Calculated maximum atomic spin moment and degree of spin polarisation near the Fermi level of crystals of four elements

Below are 17 crystals of four elements. Their maximum atomic spin moment and degree of spin polarisation near the Fermi level come from PBEsol calculations run in FLEUR. These values rest on structures relaxed earlier with PBE. The mean atomic mass is read off the formula, so it does not depend on the calculations.

```
crystal,structure,max. spin moment of an atom (μB),degree of spin polarisation (%),mean atomic mass (u)
Mn4AlGaB4,C2/m,0.42,32.4,36
Sr2TiRuO6,I4/m,1.22,63.8,42
Rb2TiAgF6,Fm-3m,0.73,96.6,44
La2AlNiO6,R-3,0.79,99.9,46
TiAlCoNi,P4mm,0.62,3.9,48
Ba2TiRuO6,Fm-3m,1.22,72.3,52
MnFe2Co2Ni,P4/mmm,3.15,54.8,57
ZnCoNiSn,P4mm,0.68,5.1,75
GaFe2Ag4Si,R-3m,2.97,74.8,80
Fe2Co2NiPt,P4/mmm,2.78,65.3,81
Fe4NiPd2Pt,C2/m,2.89,53.1,86
MnGaNiPt,F-43m,3.60,30.0,95
MnCoNiPb,F-43m,3.48,42.6,95
VTl2CS,P-6m2,0.87,72.4,101
MnFe2CoPt2,P2/m,3.36,48.1,103
MnCoPdPt,Pmm2,3.58,43.8,104
MnFeNi3Pt3,P4mm,3.46,33.0,109
```

Sorting by mean atomic mass roughly sorts by maximum atomic spin moment as well, in the same direction. VTl2CS and MnFe2Co2Ni go the other way. Although the mean atomic mass of VTl2CS is higher (101 u versus 57 u), its maximum atomic spin moment of 0.87 μB is smaller than the 3.15 μB found for MnFe2Co2Ni. For VTl2CS the mean atomic mass is 101 u and the maximum atomic spin moment 0.87 μB. For MnFe2CoPt2 the mean atomic mass is about the same, 103 u, but the maximum atomic spin moment is 3.36 μB.